Table of band gap, elastic constant C13, elastic constant C44 and elastic constant C11 for crystals that contain lithium

I calculated the band gap, elastic constant C13, elastic constant C44 and elastic constant C11 of 6 crystals that contain lithium with PBE in SIESTA, and the table below lists the results.

| crystal | band gap (eV) | C13 (GPa) | C44 (GPa) | C11 (GPa) |
|---|---|---|---|---|
| Li2ZrN2 (P-3m1) | 1.7 | 56 | 108.3 | 347.10 |
| Li2HfN2 (P-3m1) | 1.9 | 53 | 107.6 | 358.58 |
| LiRuN (P6_3mc) | 0.2 | 37 | 19.9 | 259.00 |
| LiInSe2 (R-3m) | 0.8 | 19 | 24.2 | 96.19 |
| Ca4Li2ZnCd (R-3m) | 0.0 | 14 | 13.7 | 51.75 |
| Li6CS (P-6m2) | 0.0 | 6 | 22.4 | 74.19 |

I get a mean band gap of 1.3 eV for the 3 crystals that contain nitrogen and 0.3 eV for the remaining ones. Crystals with a higher elastic constant C11 mostly have a larger band gap as well, though not without exceptions. An exception I find is LiRuN, whose elastic constant C11 (259.00 GPa) is higher than that of LiInSe2 (96.19 GPa) while its band gap (0.2 eV) is smaller than that of LiInSe2 (0.8 eV). As a rule, band gaps from PBE fall short of the measured ones.